Calculated mean nearest-neighbour distance and band gap of crystals of space group Cc that contain germanium

Calculated values of mean nearest-neighbour distance and band gap follow for 11 crystals of space group Cc that contain germanium. Method: PBE. Program: VASP. The mean atomic mass comes from the formula, not from the calculations.

| crystal | mean atomic mass (u) | mean nearest-neighbour distance (Å) | band gap (eV) |
|---|---|---|---|
| SiGe3 | 61.49 | 2.432 | 0.000 |
| Si5GeSb8 | 84.80 | 2.646 | 0.000 |
| Ag2GeS3 | 64.09 | 2.333 | 0.339 |
| SiGeSnTe6 | 109.45 | 2.661 | 0.347 |
| Ge2SnN4 | 45.71 | 1.883 | 0.647 |
| SiGeSnSe6 | 77.03 | 2.372 | 1.104 |
| SiGeSnS6 | 45.75 | 2.215 | 1.665 |
| Na2In2GeS6 | 49.15 | 2.431 | 2.255 |
| Li2GeS3 | 30.45 | 2.278 | 2.431 |
| SiGeSnO6 | 35.05 | 1.735 | 2.440 |
| GeCO4 | 24.77 | 1.515 | 3.500 |

Crystals with a larger mean nearest-neighbour distance mostly have a higher mean atomic mass as well. Not every pair follows the tendency. SiGe3 has a larger mean nearest-neighbour distance than SiGeSnSe6 (2.432 Å and 2.372 Å), but its mean atomic mass is lower (61.49 u and 77.03 u). The same holds for Na2In2GeS6 compared with Ag2GeS3. The mean nearest-neighbour distance of Na2In2GeS6, 2.431 Å, is larger than the 2.333 Å of Ag2GeS3, yet its mean atomic mass, 49.15 u, is lower than 64.09 u. The band gaps here come from PBE, which usually gives smaller values than measurement. Whether every one of these crystals can actually be made is not something these calculations reveal. Some are known only on paper.